**Results for point defects in crystals that contain oxygen: gap between filled and empty levels and maximum atomic spin moment**

The table lists the gap between filled and empty levels and maximum atomic spin moment of 17 point defects in crystals that contain oxygen, calculated with r2SCAN in GPAW.

```
crystal    crystal structure                                           defect  gap between filled and empty levels (eV)  max. spin moment of an atom (μB)
Sc2AlInO6                 R3                     In vacancy, cell of 39 atoms                                       0.7                             0.403
LaB3O6                  C2/c                       Hf-doped, cell of 40 atoms                                       0.7                             0.665
YNbO4                   P2/c                        W-doped, cell of 24 atoms                                       0.5                             0.689
MgMoO4                  P2/c                                          6.25% P                                       0.5                             0.753
TiVO3                    R3c                      O vacancy, cell of 39 atoms                                       0.5                             2.194
HfO2                  Pca2_1                       La-doped, cell of 24 atoms                                       0.5                             0.338
LaTaO4                P2_1/c                        W-doped, cell of 24 atoms                                       0.1                             0.645
SiSn6O8                F-43m                                         16.7% Bi                                       0.1                             0.255
ZnO                   I4/mmm  25% Fe, −0.8% biaxial strain in the (001) plane                                       0.0                             3.573
Cr2CoO4               spinel                       Sb-doped, cell of 28 atoms                                       0.0                             2.804
CdO              zinc blende                     Cd vacancy, cell of 31 atoms                                       0.0                             0.211
Zr3TiO8                I-42m                        Y-doped, cell of 24 atoms                                       0.0                             0.098
VCrO4                   Cmcm                                         16.7% Hf                                       0.0                             2.641
TiGe3O8                 C2/m                                         11.1% Bi                                       0.0                             0.194
BaTiO3                    Pm       O vacancy (next to 1 Ti), cell of 29 atoms                                       0.0                             0.215
NbAsO5                P4/nmm                       Mo-doped, cell of 28 atoms                                       0.0                             0.516
Rb2Sn2O3                R-3m                                           25% Bi                                       0.0                             0.121
```

A comparison of the gap between filled and empty levels with the maximum atomic spin moment revealed no systematic connection for these crystals. Of the crystals in the table, ZnO with 25% Fe had the largest maximum atomic spin moment (3.573 μB) and Y-doped Zr3TiO8 the smallest maximum atomic spin moment (0.098 μB).